## Calculated change in volume per atom, distance to the site's neighbours and maximum gap near the Fermi level for point defects in crystals that contain sulfur

This table holds calculated change in volume per atom, distance to the site's neighbours and maximum gap near the Fermi level for 14 point defects in crystals that contain sulfur. The calculations used PBE+D3(BJ) and were run in GPAW 26.7.0.

| crystal | crystal structure | defect | change in volume (%) | mean distance to neighbours (Å) | max. gap near the Fermi level (eV) |
|---|---|---|---|---|---|
| SnSeS | P-3m1 | I-doped, cell of 24 atoms | 3.5 | 3.04 | 0.73 |
| Mo2TeSe2S | P3m1 | 12.5% Sb | 3.5 | 2.82 | 0.29 |
| HfS2 | CdI2 type | I-doped, −3% biaxial strain in the (0001) plane, cell of 27 atoms | 3.1 | 2.89 | 0.58 |
| Sn4Se7S | Pm | I-doped, cell of 24 atoms | 3.0 | 3.05 | 0.54 |
| Hf3SeS5 | P3m1 | Te-doped, cell of 36 atoms | 2.0 | 2.86 | 0.49 |
| WMoS4 | P-6m2 | Se-doped, cell of 24 atoms | 0.9 | 2.53 | 0.77 |
| Mo2TeSeS2 | P3m1 | Nb-doped, −3% biaxial strain in the (0001) plane, cell of 24 atoms | 0.3 | 2.40 | 0.45 |
| SnS2 | CdI2 type | Hf-doped, −2.4% biaxial strain in the (0001) plane, cell of 27 atoms | 0.2 | 2.55 | 1.22 |
| ZrHf3Se4S4 | P3m1 | Cl-doped, cell of 36 atoms | -0.1 | 2.69 | 0.56 |
| GaS | R-3m | As-doped, +2.4% biaxial strain in the (0001) plane, cell of 64 atoms | -0.6 | 2.43 | 0.73 |
| WSeS | P6_3mc | Cl-doped, cell of 24 atoms | -0.7 | 2.51 | 0.41 |
| Mo4TeS7 | Pm | 12.5% Re | -1.0 | 2.49 | 0.46 |
| MoS2 | P6_3/mmc | P-doped, cell of 24 atoms | -1.1 | 2.41 | 0.43 |
| Ga4TeSe2S | P3m1 | Zn-doped, cell of 32 atoms | -1.5 | 2.45 | 0.27 |

The largest distance to the site's neighbours in the table belongs to I-doped Sn4Se7S (3.05 Å), the smallest to Nb-doped Mo2TeSeS2 (2.40 Å). Where the distance to the site's neighbours is larger, the change in volume per atom is mostly larger too.

Against this trend, Cl-doped WSeS has a change in volume per atom of -0.7 %, which is smaller than the 0.3 % of Nb-doped Mo2TeSeS2, although its distance to the site's neighbours of 2.51 Å is larger than the 2.40 Å of Nb-doped Mo2TeSeS2. The 3 crystals that contain tin have a mean distance to the site's neighbours of 2.88 Å, the others a mean of 2.59 Å.